**Defect formation energy and maximum gap near the Fermi level in a set of point defects in crystals that contain indium**

Below are defect formation energy and maximum gap near the Fermi level for 19 point defects in crystals that contain indium. They come from calculations with PBEsol, carried out in GPAW.

```
crystal,crystal structure,defect,defect formation energy (eV),max. gap near the Fermi level (eV)
AlInP2,P-4m2,"P-on-In antisite, cell of 32 atoms",2.2,0.505
AlIn2N3,Cmc2_1,"Al interstitial, cell of 37 atoms",4.5,0.671
InSb3Te3Se3,–,"Te-on-Se antisite (site 1 of 3), sheet, cell of 20 atoms",0.3,0.439
InN,zinc blende,"N vacancy, cell of 31 atoms",1.4,0.938
InP,zinc blende,"O interstitial, cell of 33 atoms",-1.2,0.590
In2CdSe4,I-4,"Cd interstitial, cell of 36 atoms",1.3,0.659
Al3In3AsP5,P3m1,"As interstitial, cell of 37 atoms",2.4,0.312
ScInO3,R32,"Sc vacancy, cell of 39 atoms",13.8,2.799
GaInSe2,–,"In-on-Ga antisite, sheet, cell of 48 atoms",0.1,1.658
AlInO3,R32,"In-on-Al antisite, cell of 40 atoms",3.7,2.404
AlInAsP,Cc,"As-on-P antisite, cell of 32 atoms",0.2,1.196
NaInSe2,R-3m,"H interstitial, cell of 29 atoms",1.1,0.992
AlIn4SbAs4,R3m,"As vacancy (site 4 of 4), cell of 29 atoms",2.3,0.280
AlInHgTe4,I-4,"Al-on-In antisite, cell of 35 atoms",-0.2,1.036
YSc2InN4,Pmm2,"Sc-on-Y antisite, +2% biaxial strain in the (001) plane, cell of 32 atoms",-0.2,0.676
In3AsP2,I-4m2,"P-on-As antisite, cell of 30 atoms",-0.1,0.257
Al2InP3,Imm2,"P vacancy (next to 3 Al and 1 In), cell of 29 atoms",3.8,0.786
InBiO3,R32,"Bi-on-In antisite, cell of 30 atoms",0.9,1.881
InAlN2,Cm,"N vacancy (site 1 of 6), cell of 35 atoms",2.1,1.804
```

Knowing the maximum gap near the Fermi level of a crystal here says little about its defect formation energy. The defect formation energy is highest for the Sc vacancy in ScInO3, with 13.8 eV, and lowest for the O interstitial in InP, with -1.2 eV.